We calculated the density and volume per atom of 11 crystals of space group P4/mmm with PBE, using the unnamed code, and list them in the following table. The listed mean atomic mass derives from composition alone, not from the calculations.

| crystal | density (g/cm³) | volume per atom (Å³) | mean atomic mass (u) |
|---|---|---|---|
| Mg2ZnS3 | 2.590 | 22.45 | 35 |
| VSi | 5.110 | 12.84 | 40 |
| MgCdS4 | 3.166 | 23.16 | 44 |
| Ga2FeN2 | 3.541 | 20.95 | 45 |
| K2Ge | 1.429 | 58.41 | 50 |
| LiRu | 6.609 | 13.57 | 54 |
| ZnCd2S3 | 4.761 | 22.46 | 64 |
| Cd4SeS3 | 5.355 | 24.22 | 78 |
| TaSnO | 8.237 | 21.21 | 105 |
| Cd6Te | 7.313 | 26.02 | 115 |
| LuTlAu4 | 11.354 | 28.45 | 195 |

K2Ge sits at the bottom of the density range with 1.429 g/cm³, and LuTlAu4 at the top with 11.354 g/cm³. Across the table, a higher density and a higher mean atomic mass generally occur together. The trend does not hold for VSi and K2Ge, among others: VSi has the higher density of the two (5.110 g/cm³ against 1.429 g/cm³) but a lower mean atomic mass (40 u against 50 u). Although the atoms of K2Ge are heavier, its density is below that of VSi. Its volume per atom of 58.41 Å³, compared with 12.84 Å³ for VSi, accounts for this.